Electron affinity, ionisation energy and minimum direct gap for a set of films that contain nitrogen

For 14 films that contain nitrogen, electron affinity, ionisation energy and minimum direct gap were computed with CP2K 2026.2 at the PBE level and are collected below. Before the present calculations, each structure was relaxed with PBEsol.

| crystal | crystal structure | film | electron affinity (eV) | ionisation energy (eV) | minimum direct gap (eV) |
|---|---|---|---|---|---|
| ZnGeN2(11-20) | P3m1 | 7.9 Å | 5.0 | 5.2 | 0.2 |
| AlGaAsN(11-20) | P3m1 | 5.4 Å | 4.4 | 5.0 | 0.9 |
| MgGeN2(11-20) | P3m1 | 9.6 Å | 4.1 | 4.9 | 0.7 |
| Al5InN6(010) | C2/m | 13.3 Å | 4.1 | 4.5 | 0.4 |
| B2PN(11-20) | P3m1 | 7.2 Å | 3.9 | 4.9 | 1.2 |
| GaAlN2(11-20) | R3m | 7.8 Å | 3.7 | 5.6 | 2.0 |
| Sc2GaN3(10-10) | P-3m1 | 8.1 Å | 3.4 | 4.2 | 0.9 |
| YSc4N5(110) | I4/m | 10.2 Å | 3.3 | 3.9 | 0.6 |
| AlN(110) | zinc blende | 9.3 Å | 3.1 | 5.7 | 2.9 |
| Sc3Al2N5(100) | C2/m | 13.2 Å | 3.1 | 4.0 | 1.0 |
| Sc4GaN5(110) | C2/m | 8.9 Å | 2.6 | 3.5 | 0.9 |
| Al2B3N5(100) | C2 | 9.4 Å | 2.1 | 5.7 | 3.6 |
| Y3AlN4(11-20) | R-3m | 6.7 Å | 1.8 | 3.0 | 1.2 |
| NaSi2N3(110) | Cmc2_1 | 4.8 Å | 1.4 | 4.2 | 3.2 |

The data show a tendency for electron affinity to be smaller where minimum direct gap is larger. An exception is GaAlN2(11-20), whose minimum direct gap of 2.0 eV exceeds that of Sc4GaN5(110) (0.9 eV), yet whose electron affinity (3.7 eV) is larger than that of Sc4GaN5(110) (2.6 eV). An additional deviation involves AlGaAsN(11-20) and YSc4N5(110). Despite a larger minimum direct gap of 0.9 eV against 0.6 eV for YSc4N5(110), AlGaAsN(11-20) has an electron affinity of 4.4 eV, which is larger than the value of 3.3 eV for YSc4N5(110). Across the set, minimum direct gap spans 0.2 eV (ZnGeN2(11-20)) to 3.6 eV (Al2B3N5(100)).